**Calculated density and net spin moment per atom of crystals of the CsCl type**

This section reports calculated density and net spin moment per atom for 16 crystals of the CsCl type. All values were obtained with WC as implemented in SIESTA.

```
crystal,density (g/cm³),net moment per atom (μB)
FeCo,8.55,2.27
MnNi,7.91,2.17
FeRh,9.98,2.11
MnAu,13.05,2.06
FeNi,8.50,1.76
FePt,15.07,1.72
MnZn,7.87,1.40
VPt,13.79,1.02
CoW,15.23,0.85
CoCu,9.27,0.74
TiAg,7.62,0.52
TiAu,12.11,0.44
TiCo,6.98,0.33
HfCo,13.17,0.22
NiCu,9.32,0.08
MnPd,9.31,0.00
```

The net spin moment per atom ranges from 0.00 μB for MnPd to 2.27 μB for FeCo. The net spin moment per atom and the density do not appear to be related in any systematic way here. The mean net spin moment per atom is 1.96 μB for the 4 crystals that contain iron and 0.82 μB for all other crystals in the table.